**Computed change in volume per atom and distance to the site's neighbours for a set of point defects in crystals that contain indium**

Calculations with MACE-MPA-0 in MACE 0.3.16 gave the change in volume per atom and distance to the site's neighbours of 20 point defects in crystals that contain indium, which the table reports.

```
crystal     crystal structure                                              defect  change in volume (%)  mean distance to neighbours (Å)
In                        bcc                          Na-doped, cell of 32 atoms                 −0.10                            3.359
LaInPt                  P-62m                                            11.1% Pb                  0.56                            3.290
MgIn3                  I4/mmm                          Cd-doped, cell of 36 atoms                 −0.36                            3.267
GaInSbAs                 P3m1  11.1% Sn, +0.5% biaxial strain in the (0001) plane                  0.15                            2.739
In5As4P                   R3m                                              25% Ge                  0.21                            2.657
In5AsP4                 I-4m2                                              20% Cd                  0.31                            2.620
InAs              zinc blende                                            12.5% Re                 −3.61                            2.437
Ga3In3AsP5                 Cm                                            16.7% Zn                 −2.24                            2.433
Y6AlInN8                 C2/m                                             6.25% C                  2.62                            2.403
CuInS2                  P-4m2                                              25% Zn                 −3.42                            2.387
GaInCu2Se4                I-4                          Ni-doped, cell of 32 atoms                 −0.76                            2.386
Al2InP3                  P3m1                          Si-doped, cell of 24 atoms                 −0.60                            2.344
Hf2InC               P6_3/mmc                                             12.5% B                  0.72                            2.327
Sc5In2N7                 C2/m                           C-doped, cell of 28 atoms                  1.12                            2.284
Sc3InN                  Pm-3m                           O-doped, cell of 40 atoms                  0.15                            2.281
ScIn3N4                    Pm                                             6.25% C                  0.52                            2.160
TaInO4                   P2/c                                             3.12% H                  0.19                            2.157
Ga3InN4                    Pc                                             12.5% C                  0.83                            2.026
MgTiIn2N4               P-6m2                          Ge-doped, cell of 32 atoms                 −2.05                            1.912
InBO3                    R-3c                                             4.17% N                  0.48                            1.408
```

The distance to the site's neighbours and the change in volume per atom appear unrelated in these data. The distance to the site's neighbours of Ga3In3AsP5 with 16.7% Zn, 2.433 Å, is close to that of Y6AlInN8 with 6.25% C, 2.403 Å. Their changes in volume per atom differ clearly: −2.24 % against 2.62 %. The distance to the site's neighbours is largest for Na-doped In, at 3.359 Å, and smallest for InBO3 with 4.17% N, at 1.408 Å.